Computed change in volume per atom and distance to the site's neighbours of selected point defects in crystals that contain tungsten

We calculated the change in volume per atom and distance to the site's neighbours of 9 point defects in crystals that contain tungsten with PBE+D3(BJ), using VASP. The table shows the results.

```
crystal    crystal structure                      defect  change in volume (%)  mean distance to neighbours (Å)
W2Mo2Se7S               P3m1   V-doped, cell of 36 atoms                 −0.58                             2.48
W2SeS3                 P-3m1                     5.56% F                 −0.67                             2.31
W4TeSe7                   Pm                      25% Bi                 10.42                             2.94
WMo3S8                 P-6m2                    12.5% Br                  2.79                             2.68
TaWTeS3                 P3m1                     8.33% N                 −0.87                             2.04
TaWSe2S2               P-6m2  Sb-doped, cell of 24 atoms                  0.40                             2.80
VW2MoS8                 P3m1                    3.12% Sb                  1.11                             2.77
NbWTeSe3                P3m1   P-doped, cell of 24 atoms                 −1.47                             2.44
WMoTe2S2                P3m1                    8.33% Cl                  0.20                             2.54
```

W4TeSe7 with 25% Bi has the largest distance to the site's neighbours in the table, 2.94 Å, and TaWTeS3 with 8.33% N has the smallest, 2.04 Å. As a tendency, the distance to the site's neighbours increases with the change in volume per atom, so crystals with a larger change in volume per atom mostly show a larger distance to the site's neighbours. WMo3S8 with 12.5% Br goes against this tendency: its change in volume per atom is larger than that of Sb-doped TaWSe2S2 (2.79 % against 0.40 %), yet its distance to the site's neighbours is smaller (2.68 Å against 2.80 Å).